Computed transverse speed of sound, elastic constant C44, elastic constant C12 and shear modulus in crystals of three elements

Here you find 14 crystals of three elements with their transverse speed of sound, elastic constant C44, elastic constant C12 and shear modulus, all calculated with AM05 using SIESTA 5.4.2.

```
crystal     structure  transverse speed of sound (km/s)  C44 (GPa)  C12 (GPa)  shear modulus (GPa)
TiSiO4          I-4m2                               4.9      82.08     120.04                 91.7
ScAlN2           R-3m                               6.3     151.78     116.73                166.2
ZnIn2O4        spinel                               3.0      69.89     116.62                 58.0
BaTiO3            R3m                               3.4      52.61      71.32                 67.9
GaBN2           P-4m2                               5.8     216.13      52.61                180.6
SnClF          P4/nmm                               2.0      17.98      48.18                 20.4
Zn2TeSe          P3m1                               2.1      20.05      47.15                 23.8
GaAlAs2           R3m                               3.1      36.99      42.17                 41.9
LiAlSi   half-Heusler                               5.3      61.08      33.03                 56.1
BaCu2S2        I4/mmm                               2.5      33.39      32.27                 37.7
LiAlSn   half-Heusler                               3.0      41.67      29.26                 34.4
GeSn2S3         P-3m1                               2.7      58.02      28.00                 37.4
Pb3SeS2         P-3m1                               2.0      47.93      27.30                 31.5
NaMgBi         P4/nmm                               1.6       9.17       6.30                 13.1
```

On the whole, transverse speed of sound rises with shear modulus in this table, though not in every case. Not every pair fits. The transverse speed of sound of BaTiO3 is lower than that of LiAlSi (3.4 km/s against 5.3 km/s), although the shear modulus of BaTiO3 is higher (67.9 GPa against 56.1 GPa).